Band gap and effective electron mass of crystals of space group R3

This table holds band gap and effective electron mass for 13 crystals of space group R3. The values come from PBEsol calculations in VASP.

```
crystal        band gap (eV)  electron mass (mₑ)
Sr3Ga3Si2GeH3          0.295                0.28
Zn2GePbO6              0.321                0.15
LaAlFe2O6              0.496                2.02
Mn3SO6                 0.546                0.38
Pt4SbP7                0.681                0.21
TiFe2PbO6              0.693                5.11
Zn3TeO6                1.163                0.22
HfNiBi2O6              1.314                1.30
MgZn5Se6               1.418                0.11
Al2SiSnO6              2.015                0.69
Mg3Zn3Se2S4            2.083                0.16
LaSc2InO6              3.164                0.55
La2GaInO6              3.194                0.44
```

Across these entries, band gap and effective electron mass vary without a clear connection. The largest effective electron mass belongs to TiFe2PbO6, the smallest to MgZn5Se6. For Pt4SbP7 and TiFe2PbO6, the band gap is close (0.681 eV, 0.693 eV), while the effective electron mass is not (0.21 mₑ, 5.11 mₑ).

The band gaps here come from PBEsol, which usually underestimates them relative to measurement.